Poisson's ratio, bulk modulus and density for a set of crystals that contain selenium

The table lists the Poisson's ratio, bulk modulus and density of 12 crystals that contain selenium. All values were calculated with LDA in SIESTA.

| crystal | structure | Poisson's ratio | bulk modulus (GPa) | density (g/cm³) |
|---|---|---|---|---|
| HfTeSe | P3m1 | 0.2151 | 38.6 | 8.30 |
| Ni2TeSe | P4mm | 0.2821 | 67.6 | 7.59 |
| RuSe2 | P6_3/mmc | 0.3666 | 64.1 | 7.46 |
| CdSe | NiAs type | 0.3939 | 78.9 | 7.12 |
| MgPbTeSe | R3m | 0.2780 | 56.1 | 6.83 |
| Sn3Te2Se | P-3m1 | 0.2440 | 53.8 | 6.50 |
| CdSe | P6_3/mmc | 0.3893 | 62.3 | 6.05 |
| ZnCd3Se4 | P-43m | 0.3736 | 63.6 | 5.72 |
| GaCuSeS | Cc | 0.3278 | 85.3 | 5.20 |
| MgCd2Se3 | P3m1 | 0.3861 | 59.4 | 5.07 |
| GeSeS | P2_1/m | 0.2761 | 48.5 | 5.06 |
| RbLiSe | P4/nmm | 0.2781 | 27.2 | 3.87 |

The largest value of the bulk modulus is 85.3 GPa, for GaCuSeS. The smallest is 27.2 GPa, for RbLiSe. The Poisson's ratio and the bulk modulus tend to rise together. A higher Poisson's ratio mostly goes with a higher bulk modulus. Compare CdSe (P6_3/mmc) and GaCuSeS. CdSe (P6_3/mmc) has a higher Poisson's ratio, 0.3893 against 0.3278. Yet its bulk modulus is lower, 62.3 GPa against 85.3 GPa. The Poisson's ratio of MgPbTeSe is 0.2780, that of RbLiSe is 0.2781. These are almost equal. The bulk modulus, however, is 56.1 GPa for MgPbTeSe and 27.2 GPa for RbLiSe.